Listed here are 16 films with (100) faces together with their electron affinity and mean nearest-neighbour distance. The values were computed with r2SCAN+D3(BJ)-ATM in the unnamed plane-wave code.

```
crystal	crystal structure	film	electron affinity (eV)	mean nearest-neighbour distance (Å)
MgGeN2(100)	Pna2_1	11.0 Å	3.2	1.859
ZrSO(100)	P4/nmm	10.7 Å	4.3	2.304
BaZrO3(100)	I4/mcm	11.9 Å	2.1	2.158
BiVO4(100)	I4_1/amd	7.3 Å	4.2	1.786
HfO2(100)	P4_2/nmc	3.6 Å	2.0	1.982
ScHfTaO6(100)	P4_2nm	4.8 Å	3.5	1.912
SrTiO3(100)	I4/mcm	11.1 Å	3.6	1.989
Ga2InAs3(100)	Imm2	10.2 Å	4.0	2.465
ZnHg2TeS2(100)	Imm2	8.6 Å	4.3	2.405
ZnAlNO(100)	Pca2_1	11.0 Å	3.5	1.826
SiGeO4(100)	Cmmm	6.1 Å	4.4	1.734
Ba2ZrO4(100)	I4/mmm	10.4 Å	0.8	2.233
GaCuS2(100)	Pmn2_1	3.8 Å	3.9	2.193
SrAlGaSe4(100)	P4/nbm	7.7 Å	3.5	2.507
SrCu2S2(100)	I4/mmm	11.2 Å	3.3	2.396
SrHfO3(100)	Pnma	8.7 Å	1.9	2.104
```

Among these crystals the electron affinity is largest for SiGeO4(100) (4.4 eV) and smallest for Ba2ZrO4(100) (0.8 eV). Within this set, the electron affinity gives no clear indication of the mean nearest-neighbour distance. Of the crystals listed, 3 contain zirconium. Their mean electron affinity is 2.4 eV, while that of the others is 3.5 eV.